Calculated effective hole mass and effective electron mass for crystals of space group Pm

We calculated effective hole mass and effective electron mass for 6 crystals of space group Pm. The method was HSE06, and the program was the unnamed code. These calculations start from structures already relaxed with PBEsol. The formula of each crystal fixes its mean atomic mass. The calculations play no part in it.

```
crystal     hole mass (mₑ)  mean atomic mass (u)  electron mass (mₑ)
Li2SeC2SN2            1.24                    22                 1.3
GdY3Ga4O12            1.15                    45                 0.4
GdY3Sc4O12            0.96                    40                 1.9
GdLu4Y3O12            0.88                    66                 0.5
Au2SeC2SN2            0.92                    70                 1.1
Ag2SeC2SN2            0.61                    47                 0.5
```

Crystals with a larger effective hole mass mostly have a lower mean atomic mass. One exception involves Au2SeC2SN2 and Ag2SeC2SN2. Of the two, Au2SeC2SN2 has the larger effective hole mass, 0.92 mₑ to 0.61 mₑ. Its mean atomic mass, at 70 u, is higher than the 47 u of Ag2SeC2SN2. Of all entries, Li2SeC2SN2 has the largest effective hole mass (1.24 mₑ). Ag2SeC2SN2 has the smallest (0.61 mₑ).